## Computed formation energy and density of crystals of two elements

For 9 crystals of two elements, the formation energy and density were computed with PBEsol in Quantum ESPRESSO 7.5. The table shows them.

```
crystal    structure  formation energy (eV/atom)  density (g/cm³)
PtPb4         P4/nbm                     −0.1267           12.815
In2Se3          Imm2                     −0.4765            5.438
Cs2S3         Cmc2_1                     −0.8873            3.652
CrCo2         I4/mmm                      0.0887            9.159
GaP      zinc blende                     −0.4078            4.166
Au2Se3          Fdd2                      0.0127            9.252
PdS         P4_2/mmc                     −0.4026            6.226
WMo6             R-3                     −0.0022           11.693
TiW7            Pm-3                      0.0869           17.451
```

The density ranges from 3.652 g/cm³ for Cs2S3 to 17.451 g/cm³ for TiW7. On the whole, the formation energy is higher where the density is higher. Compare PtPb4 with CrCo2: density 12.815 g/cm³ against 9.159 g/cm³, formation energy −0.1267 eV/atom against 0.0887 eV/atom. The density of PtPb4 is higher, and still its formation energy is lower.